## Crystals that contain molybdenum: minimum direct gaps

This brief covers 9 crystals that contain molybdenum. The minimum direct gaps in the table come from my rSCAN calculations in GPAW. The crystal structures were relaxed beforehand with rev-vdW-DF2. Mean atomic masses come from the chemical formulas and are not part of the computed results.

\begin{tabular}{lrrr}
\hline
crystal & structure & minimum direct gap (eV) & mean atomic mass (u) \\
\hline
WMoTe4 & P-6m2 & 0.96 & 131.7 \\
W3MoSe6S2 & P3m1 & 0.63 & 98.8 \\
WMoTe4 & Pmma & 0.92 & 131.7 \\
W3MoTe8 & P-6m2 & 0.94 & 139.0 \\
W3MoS8 & P-6m2 & 1.53 & 75.3 \\
MoTeSe & P-6m2 & 0.56 & 100.8 \\
WMoSe4 & P-6m2 & 1.34 & 99.3 \\
MoSe2 & P6\_3/mmc & 1.49 & 84.6 \\
MoS2 & P6\_3/mmc & 1.74 & 53.4 \\
\hline
\end{tabular}

For minimum direct gap, the range runs from 0.56 eV for MoTeSe up to 1.74 eV for MoS2. The mean atomic mass and the minimum direct gap tend to move in opposite directions in this table.

WMoTe4 (P-6m2) and W3MoSe6S2 do not fit the tendency. With 131.7 u against 98.8 u, WMoTe4 (P-6m2) has the higher mean atomic mass, while its minimum direct gap of 0.96 eV is larger than the 0.63 eV of W3MoSe6S2. A second exception: W3MoTe8 has the higher mean atomic mass (139.0 u against 100.8 u for MoTeSe), yet its minimum direct gap is larger (0.94 eV against 0.56 eV). W3MoSe6S2 and WMoSe4 share almost the same mean atomic mass, at 98.8 u and 99.3 u, but their minimum direct gap differs, 0.63 eV for W3MoSe6S2 and 1.34 eV for WMoSe4. For the 4 entries that contain tellurium, the mean minimum direct gap comes to 0.84 eV. For the others it is 1.35 eV.